We report the refractive index, Debye temperature and lattice parameter a of 13 crystals of space group Pm-3m that contain sulfur. Every value results from a calculation with PBE in VASP.

| crystal | long-wavelength refractive index | elastic Debye temperature (K) | a (Å) |
|---|---|---|---|
| Na8S3O | 1.877 | 348 | 6.3455 |
| Ba4SeS3 | 2.208 | 236 | 6.4880 |
| Ca4SO3 | 2.074 | 576 | 5.1200 |
| Ca4S3O | 2.207 | 483 | 5.5477 |
| Na8SO3 | 1.855 | 414 | 5.8649 |
| Li8SeS3 | 2.001 | 515 | 5.7779 |
| Rb8Se3S | 1.817 | 142 | 8.0492 |
| Mg4Se3S | 2.499 | 413 | 5.4381 |
| Ba4Se3S | 2.261 | 216 | 6.6033 |
| Rb8SeS3 | 1.796 | 153 | 7.9065 |
| Yb4SO3 | 2.116 | 343 | 5.0398 |
| Sr4Se3S | 2.247 | 274 | 6.2445 |
| K8Se3S | 1.804 | 200 | 7.6809 |

The table spans Debye temperature values between 142 K, for Rb8Se3S, and 576 K, for Ca4SO3. A larger lattice parameter a mostly goes with a lower Debye temperature in this set.

The trend does not hold for Li8SeS3 and Yb4SO3. Although the lattice parameter a of Li8SeS3 is larger (5.7779 Å against 5.0398 Å), its Debye temperature is higher (515 K against 343 K). The Debye temperature separates Ca4SO3 (576 K) from Yb4SO3 (343 K), even though their lattice parameter a nearly matches (5.1200 Å and 5.0398 Å).